**Crystals of two elements, calculated elastic constant C44 and mean nearest-neighbour distance**

For 6 crystals of two elements, the elastic constant C44 and mean nearest-neighbour distance were calculated with vdW-DF3-opt1 using Quantum ESPRESSO 7.5. The results are given below.

```json
[
  {"crystal": "LaS", "structure": "rock salt", "C44 (GPa)": 22.19, "mean nearest-neighbour distance (Å)": 2.91},
  {"crystal": "YS", "structure": "rock salt", "C44 (GPa)": 22.98, "mean nearest-neighbour distance (Å)": 2.74},
  {"crystal": "TiTe2", "structure": "CdI2 type", "C44 (GPa)": 21.32, "mean nearest-neighbour distance (Å)": 2.76},
  {"crystal": "TaV2", "structure": "cubic Laves", "C44 (GPa)": 34.26, "mean nearest-neighbour distance (Å)": 2.64},
  {"crystal": "TaPd", "structure": "P4/nmm", "C44 (GPa)": 117.92, "mean nearest-neighbour distance (Å)": 2.69},
  {"crystal": "GaCu7", "structure": "Fm-3m", "C44 (GPa)": 90.13, "mean nearest-neighbour distance (Å)": 2.55}
]
```

In most cases, a higher elastic constant C44 goes with a smaller mean nearest-neighbour distance. The tendency does not hold for LaS and TiTe2. The elastic constant C44 of LaS is higher, 22.19 GPa against 21.32 GPa, but its mean nearest-neighbour distance, 2.91 Å, is larger than that of TiTe2, 2.76 Å. Of the crystals listed, TaPd has the highest elastic constant C44 (117.92 GPa) and TiTe2 the lowest elastic constant C44 (21.32 GPa).